The values in the table come from WC calculations in FLEUR and give the Fermi velocity and density of states near the Fermi level of 11 crystals of space group I4/mmm. We use crystal structures that were relaxed beforehand with PBE. The mean atomic mass is given by the formula and is not a calculated result.

| crystal | mean atomic mass (u) | mean Fermi velocity (×10⁵ m/s) | DOS within 0.2 eV of the Fermi level (states/eV per atom) |
|---|---|---|---|
| Mn2Ni | 56.2 | 2.459 | 1.49 |
| TaAl2Ni | 73.4 | 2.577 | 0.87 |
| NiCuIr2 | 126.7 | 2.737 | 1.46 |
| MnNi2 | 57.4 | 2.738 | 1.11 |
| Al2Mo | 50.0 | 3.051 | 0.92 |
| Ti2Ag | 67.9 | 3.300 | 0.72 |
| Zr2Cu | 82.0 | 3.972 | 0.60 |
| Zr2Au | 126.5 | 4.189 | 0.53 |
| Cu2Pt | 107.4 | 7.626 | 0.39 |
| LiTlPd2 | 106.0 | 9.653 | 0.25 |
| Sn | 118.7 | 14.545 | 0.55 |

Mn2Ni has the highest density of states near the Fermi level in the table, 1.49 states/eV per atom, and LiTlPd2 has the lowest, 0.25 states/eV per atom. The density of states near the Fermi level and the Fermi velocity largely run against each other: a higher density of states near the Fermi level usually comes with a lower Fermi velocity. An exception is MnNi2: its density of states near the Fermi level of 1.11 states/eV per atom is higher than that of TaAl2Ni (0.87 states/eV per atom), while its Fermi velocity of 2.738 ×10⁵ m/s is higher than that of TaAl2Ni (2.577 ×10⁵ m/s). Splitting the table, we find a mean density of states near the Fermi level of 1.23 states/eV per atom for the 4 crystals that contain nickel and of 0.57 states/eV per atom for the rest.